**Calculated density, volume per atom and effective electron mass for crystals that contain gold**

Listed here are 17 crystals that contain gold with their density, volume per atom and effective electron mass, as calculated with r2SCAN+D3(BJ) in VASP.

\begin{tabular}{lrrrr}
\hline
crystal & structure & density (g/cm³) & volume per atom (Å³) & electron mass (mₑ) \\
\hline
Ca2AuP & Heusler & 5.77 & 22.15 & 0.16 \\
Sr2AuP & Heusler & 6.45 & 25.97 & 0.16 \\
AlAuS2 & I-42d & 5.85 & 20.45 & 0.20 \\
AuBr & I4\_1/amd & 8.23 & 27.94 & 0.20 \\
AuC2N3 & Cmcm & 5.35 & 13.61 & 0.27 \\
AuBiCl4 & Cmmm & 5.32 & 28.51 & 0.45 \\
AuSbF4 & Cmmm & 6.12 & 17.85 & 0.64 \\
AuBiF4 & Cmmm & 7.15 & 18.65 & 0.67 \\
AuAsF4 & Cmmm & 6.01 & 16.02 & 0.67 \\
AuBr & P4\_2/ncm & 8.36 & 27.48 & 0.71 \\
AuHO & Aem2 & 9.59 & 12.35 & 0.72 \\
AlAuF4 & Cmmm & 6.04 & 13.74 & 0.80 \\
CsAuO & Cmcm & 6.42 & 29.82 & 0.92 \\
Cs2AgAuO2 & C2/m & 5.66 & 29.45 & 0.92 \\
Au2C2SN2O & Pm & 5.88 & 17.43 & 0.92 \\
Cs2AgAuO2 & Amm2 & 5.66 & 29.49 & 0.95 \\
AuCl3 & P2\_1/c & 4.86 & 25.92 & 1.99 \\
\hline
\end{tabular}

I find no clear connection between effective electron mass and density among these crystals. The effective electron mass changes direction along the series AuAsF4 0.67 mₑ, AuSbF4 0.64 mₑ, AuBiF4 0.67 mₑ, in which only one element moves down its group.